Shear modulus and effective electron mass for crystals that contain cadmium

Calculated values of shear modulus and effective electron mass for 8 crystals that contain cadmium follow. Method: PBE. Program: unnamed code.

| crystal | structure | shear modulus (GPa) | electron mass (mₑ) |
|---|---|---|---|
| ZnCd3Te2Se2 | Fmm2 | 16 | 0.052 |
| ZnCd3Se4 | Pmm2 | 17 | 0.060 |
| ZnCdTe2 | R3m | 17 | 0.063 |
| ZnCd3SeS3 | Amm2 | 19 | 0.109 |
| Zn3CdSe2S2 | P3m1 | 24 | 0.109 |
| ZnCd4S5 | Imm2 | 20 | 0.128 |
| Ga3InCd2O8 | R-3m | 52 | 0.173 |
| NbVZnCdO7 | P1 | 28 | 1.834 |

The effective electron mass is largest for NbVZnCdO7 and smallest for ZnCd3Te2Se2, at 1.834 mₑ and 0.052 mₑ. A higher shear modulus tends to go with a larger effective electron mass. Zn3CdSe2S2 and ZnCd4S5 run against the tendency. Zn3CdSe2S2 has the higher shear modulus, 24 GPa against 20 GPa, yet the smaller effective electron mass, 0.109 mₑ against 0.128 mₑ.